Films that contain arsenic: ionisation energy, surface energy, band gap and electron affinity

The table below lists the ionisation energy, surface energy, band gap and electron affinity of 10 films that contain arsenic, as calculated with r2SCAN in GPAW.

```
crystal            crystal structure    film  ionisation energy (eV)  surface energy (J/m²)  band gap (eV)  electron affinity (eV)
PbSbAsO6(11-20)                 P312  10.4 Å                     7.4                    0.9           3.13                   4.295
Al3As2P(010)                    Imm2  17.9 Å                     5.7                    0.9           1.36                   4.346
Al2SbAs(11-20)                   R3m   4.2 Å                     5.7                    0.6           2.04                   3.624
AlInAs2(11-20)                   R3m   8.4 Å                     5.4                    0.7           1.56                   3.886
AlGa2As3(100)                   Imm2   8.0 Å                     5.4                    0.8           1.40                   3.998
CdSnAs2(110)                   I-42d   6.5 Å                     5.2                    0.6           0.55                   4.655
AlIn2SbAs2(11-20)               P3m1   6.5 Å                     5.2                    0.5           0.64                   4.551
Al2InSbAs2(100)                 Imm2  10.5 Å                     5.1                    0.6           0.89                   4.242
ZnSnAs2(110)                   I-42d   8.3 Å                     5.1                    0.7           0.69                   4.412
Sr3As4(010)                     Fdd2  13.3 Å                     3.5                    0.6           0.87                   2.607
```

Among the crystals listed, PbSbAsO6(11-20) has the largest band gap, at 3.13 eV, and CdSnAs2(110) the smallest, at 0.55 eV. Taken as a whole, the data suggest that a higher ionisation energy is usually accompanied by a larger band gap. One departure from this pattern concerns CdSnAs2(110) and Sr3As4(010). The ionisation energy of CdSnAs2(110) is higher (5.2 eV against 3.5 eV), while its band gap is smaller (0.55 eV against 0.87 eV).